## Computed lattice parameter b and volume per atom for a set of crystals of space group P2_1/m that contain fluorine

This section turns to 7 crystals of space group P2_1/m that contain fluorine, whose lattice parameter b and volume per atom were computed with PET-MAD-S 1.6 as implemented in UPET 0.3.1 and are listed in the table that follows.

| crystal | b (Å) | volume per atom (Å³) |
|---|---|---|
| NaMoO3F | 3.681 | 13.421 |
| BaSrZn2N2F2 | 3.735 | 15.201 |
| CaPbF4 | 3.800 | 14.323 |
| Ba2BrClF2 | 4.456 | 24.492 |
| Ba2Cd2BiAsF2 | 4.544 | 25.137 |
| Ba2IBrF2 | 4.590 | 27.385 |
| Ba2HI2F | 4.696 | 29.099 |

On the whole, crystals with a larger lattice parameter b also tend to have a larger volume per atom, although the tendency is not without exceptions. The comparison between CaPbF4 and BaSrZn2N2F2 does not fit this picture. The lattice parameter b of CaPbF4 is 3.800 Å, larger than the 3.735 Å of BaSrZn2N2F2, but the volume per atom of CaPbF4 is smaller, at 14.323 Å³ compared with 15.201 Å³. Of all the crystals listed, Ba2HI2F shows the largest lattice parameter b (4.696 Å), while the smallest lattice parameter b belongs to NaMoO3F (3.681 Å).